Screening of point defects in crystals that contain indium by change in volume per atom and distance to the site's neighbours

Here are 9 point defects in crystals that contain indium with their change in volume per atom and distance to the site's neighbours. Every value was computed with r2SCAN, and the runs were done in VASP.

| crystal | crystal structure | defect | change in volume (%) | mean distance to neighbours (Å) |
|---|---|---|---|---|
| In6SbAs2P3 | P31m | 16.7% Pb | 3.9 | 2.81 |
| Al2In4SbAs5 | Cm | Sn-doped, cell of 24 atoms | 2.8 | 2.72 |
| GaIn2Sb3 | Imm2 | Cd-doped, cell of 30 atoms | 0.8 | 2.80 |
| Ga2In3Sb5 | Cm | Si-doped, cell of 30 atoms | 0.6 | 2.65 |
| Ga3InSb4 | P-43m | Ge-doped, cell of 32 atoms | -0.3 | 2.71 |
| AgInTe2 | P-4m2 | Ga-doped, cell of 32 atoms | -1.3 | 2.67 |
| In4SbAsP2 | P-42m | Si-doped, cell of 32 atoms | -1.6 | 2.55 |
| InAlSb2 | R3m | As-doped, cell of 28 atoms | -1.7 | 2.59 |
| Hf2InC | P6_3/mmc | 25% Ta | -3.4 | 2.22 |

As a rule, though not without exceptions, a crystal with a larger change in volume per atom in this table also has a larger distance to the site's neighbours. Compare Sn-doped Al2In4SbAs5 with Cd-doped GaIn2Sb3: the change in volume per atom is larger for Sn-doped Al2In4SbAs5 (2.8 % against 0.8 %), while the distance to the site's neighbours is smaller (2.72 Å against 2.80 Å). At the top of the range, the distance to the site's neighbours of In6SbAs2P3 with 16.7% Pb is largest, at 2.81 Å. At the bottom sits Hf2InC with 25% Ta, with 2.22 Å.